Computed mean nearest-neighbour distance and surface energy across films with (10-10) faces

The calculations used MACE-MPA-0 in MACE and cover 17 films with (10-10) faces. For each, the table gives the mean nearest-neighbour distance and surface energy.

| crystal | crystal structure | film | mean nearest-neighbour distance (Å) | surface energy (J/m²) |
|---|---|---|---|---|
| LiC6(10-10) | P6/mmm | 7.5 Å | 1.49 | 3.717 |
| CuScO2(10-10) | R-3m | 5.5 Å | 1.85 | 1.214 |
| AlGaCu2O4(10-10) | P-3m1 | 10.1 Å | 1.88 | 0.750 |
| GaN(10-10) | wurtzite | 8.3 Å | 1.89 | 1.486 |
| TaN(10-10) | P-62m | 6.0 Å | 1.96 | 2.625 |
| NbMnC2(10-10) | P6_3/mmc | 9.8 Å | 1.97 | 1.071 |
| Ta5NbN6(10-10) | P-62m | 9.0 Å | 2.02 | 2.376 |
| ScAuO2(10-10) | P6_3/mmc | 13.9 Å | 2.07 | 0.782 |
| LiCl(10-10) | wurtzite | 3.4 Å | 2.28 | 0.158 |
| AlP(10-10) | wurtzite | 6.7 Å | 2.31 | 0.738 |
| ZrRuP(10-10) | P-62m | 5.6 Å | 2.51 | 2.023 |
| MgScPtSi(10-10) | P6_3mc | 11.2 Å | 2.57 | 1.239 |
| Hf2S(10-10) | P6_3/mmc | 11.6 Å | 2.60 | 1.773 |
| LaZnPd2(10-10) | P6_3/mmc | 3.8 Å | 2.63 | 1.221 |
| HfSi(10-10) | NiAs type | 12.8 Å | 2.68 | 1.382 |
| MgAl(10-10) | R-3m | 6.2 Å | 2.84 | 0.728 |
| YAuSn(10-10) | P6_3mc | 16.3 Å | 2.88 | 1.082 |

The highest surface energy in the table belongs to LiC6(10-10), at 3.717 J/m², and the lowest surface energy to LiCl(10-10), at 0.158 J/m². For these crystals, knowing the surface energy says little about the mean nearest-neighbour distance. NbMnC2(10-10) and YAuSn(10-10) have nearly the same surface energy, 1.071 J/m² and 1.082 J/m², but their mean nearest-neighbour distance differs clearly, 1.97 Å against 2.88 Å. Separating the 3 crystals that contain nitrogen from the rest gives mean surface energy values of 2.162 J/m² and 1.277 J/m², respectively.